**Computed band gap, mean nearest-neighbour distance and effective hole mass for a set of crystals that contain mercury**

We start with 10 crystals that contain mercury. Their band gap, mean nearest-neighbour distance and effective hole mass were calculated with rev-vdW-DF2 in VASP, and the table shows the results.

```
crystal           band gap (eV)  mean nearest-neighbour distance (Å)  hole mass (mₑ)
Hg2MoO4 (P2_1/c)           1.80                                1.901             0.8
MgHgO2 (R-3m)              1.77                                2.036             1.3
Hg2ICl (I4mm)              1.45                                2.600             0.7
HgS (Pnma)                 1.27                                2.403             0.8
HgSbI2N (Amm2)             1.20                                2.398             1.0
HgS (P3_221)               1.15                                2.421             1.2
HgAsI2N (Amm2)             1.05                                2.303             0.8
Hg4SeS3 (Pm)               0.99                                2.424             0.7
HgPbSeS (P6_3mc)           0.56                                2.697             1.5
HgTe (P3_221)              0.42                                2.764             0.8
```

As a rule, though not without exceptions, the crystals whose mean nearest-neighbour distance is larger have a smaller band gap. One exception is worth pointing out: Hg2ICl has a larger mean nearest-neighbour distance than HgAsI2N (2.600 Å against 2.303 Å), but its band gap is larger, 1.45 eV compared with 1.05 eV.